Crystals of space group I4mm: bulk modulus, elastic constant C33, density and formation energy

Using MACE-MPA-0 in MACE, we calculated the bulk modulus, elastic constant C33, density and formation energy of 18 crystals of space group I4mm, and the results are listed below.

| crystal | bulk modulus (GPa) | C33 (GPa) | density (g/cm³) | formation energy (eV/atom) |
|---|---|---|---|---|
| BaGaNi2Si | 47.6 | 54.94 | 5.70 | -0.44 |
| Sr3NbAlO7 | 107.8 | 97.00 | 4.97 | -3.02 |
| VW4Si9Ge | 264.4 | 551.87 | 9.06 | -0.33 |
| Zr2NbCN2 | 263.9 | 515.13 | 7.23 | -1.28 |
| ScNiPtSi2 | 136.0 | 172.56 | 7.74 | -0.77 |
| FeCoPt | 196.6 | 249.18 | 13.06 | -0.09 |
| CeCo2SiGe | 119.7 | 183.45 | 7.54 | -0.67 |
| CoNiRu | 227.1 | 340.35 | 10.07 | 0.14 |
| HfTi2N2O | 251.7 | 337.37 | 8.27 | -2.03 |
| Ta2NbSiC2 | 209.8 | 284.81 | 10.03 | -0.32 |
| ScIrSi3 | 135.8 | 278.94 | 6.58 | -0.64 |
| HfNb2CN2 | 297.3 | 519.71 | 9.84 | -1.17 |
| TiAlAg | 115.6 | 140.57 | 6.15 | -0.20 |
| CoCuPt | 174.9 | 216.38 | 13.40 | 0.00 |
| BaSrIrO4 | 113.2 | 212.18 | 7.55 | -2.03 |
| BaPdSiGe2 | 65.2 | 110.80 | 6.39 | -0.53 |
| LuNiPtSi2 | 149.4 | 182.44 | 10.16 | -0.83 |
| CaGdCuO4 | 151.7 | 244.47 | 6.32 | -2.35 |

For elastic constant C33, the extremes are VW4Si9Ge (551.87 GPa), with the highest value, and BaGaNi2Si (54.94 GPa), with the lowest value. There is a general tendency for the bulk modulus to be higher in crystals whose elastic constant C33 is higher. Counterexample: ScIrSi3, elastic constant C33 278.94 GPa, bulk modulus 135.8 GPa, against CoCuPt, elastic constant C33 216.38 GPa, bulk modulus 174.9 GPa. The elastic constant C33 is higher for ScIrSi3, the bulk modulus lower. Splitting the table, the 3 entries that contain nitrogen come out at a mean elastic constant C33 of 457.40 GPa, compared with 221.33 GPa for the remainder.

These calculations do not tell us whether all of these crystals can actually be made, and some of them exist only on paper.